Computed formation energy and volume per atom of crystals of space group I4mm

The table lists formation energy and volume per atom for 18 crystals of space group I4mm. All values were calculated with PBEsol in VASP.

| crystal | formation energy (eV/atom) | volume per atom (Å³) |
|---|---|---|
| Sc3InBN5 | -0.899 | 10.99 |
| AlFe3Co2Ni2 | -0.137 | 11.11 |
| CaZrCuO4 | -2.513 | 11.46 |
| SrHfCuO4 | -2.481 | 12.14 |
| BaSrTi2O6 | -3.244 | 12.32 |
| Fe2CoPd2 | 0.013 | 12.58 |
| Fe2CoPt2 | -0.115 | 12.72 |
| CoNiRuSi6 | -0.477 | 13.36 |
| CuAgRu | 0.387 | 13.80 |
| Al3CuPt | -0.425 | 14.21 |
| Hf2MnCo | -0.337 | 14.94 |
| RbKMnF4 | -2.585 | 16.92 |
| ZrTaCu | 0.037 | 16.93 |
| TiWO5 | -2.443 | 17.39 |
| AgAuSn | -0.087 | 19.26 |
| AlAgSn | 0.050 | 19.71 |
| Ca3NiReSe7 | -0.826 | 22.75 |
| BaSr2Sc2S6 | -2.018 | 25.42 |

In these data, the formation energy does not follow the volume per atom in any clear way. The volume per atom ranges from 10.99 Å³ for Sc3InBN5 to 25.42 Å³ for BaSr2Sc2S6. Averaged over the 3 crystals that contain iron, the volume per atom is 12.14 Å³. The remaining crystals give 16.11 Å³. Consider RbKMnF4 and ZrTaCu. Their volume per atom is almost equal, at 16.92 Å³ and 16.93 Å³. Their formation energy is not, at -2.585 eV/atom and 0.037 eV/atom. Some of these crystals exist only on paper. Calculations like these cannot show which of them can be made.